Table of distance to the site's neighbours and substitution energy for silicon-doped crystals that contain tellurium

The values in the following table are the distance to the site's neighbours and substitution energy of 11 silicon-doped crystals that contain tellurium. I obtained them from PET-OMat-S+D3(BJ) calculations carried out in UPET 0.3.1.

| crystal | crystal structure | defect | mean distance to neighbours (Å) | substitution energy (eV) |
|---|---|---|---|---|
| Sb2TeSe2 | R3m | Si-doped, cell of 35 atoms | 2.821 | 1.816 |
| AlGaAg2Te4 | I-4 | Si-doped, cell of 32 atoms | 2.565 | 1.619 |
| HgTe | zinc blende | Si-doped, cell of 54 atoms | 2.474 | 1.532 |
| In2TeSe | P6_3mc | Si-doped, cell of 32 atoms | 2.439 | 1.339 |
| Ga2In2TeSe3 | P3m1 | Si-doped, cell of 32 atoms | 2.456 | 1.328 |
| Ga4TeSeS2 | P3m1 | Si-doped, cell of 32 atoms | 2.273 | 1.188 |
| Ga2TeSe | P-6m2 | Si-doped, cell of 32 atoms | 2.538 | 0.942 |
| Sb2Te2Se | R3m | Si-doped, cell of 35 atoms | 2.756 | 0.418 |
| As2Te3 | – | Si-doped, sheet, cell of 30 atoms | 2.755 | 0.076 |
| Sb2TeSeS | R3m | Si-doped, cell of 35 atoms | 2.200 | -0.007 |
| SbAs3Te6 | P2_1/m | Si-doped, cell of 40 atoms | 2.754 | -0.040 |

I find no clear connection between distance to the site's neighbours and substitution energy among these crystals. No crystal here exceeds the distance to the site's neighbours of Si-doped Sb2TeSe2, which is 2.821 Å, and none falls below that of Si-doped Sb2TeSeS, which is 2.200 Å.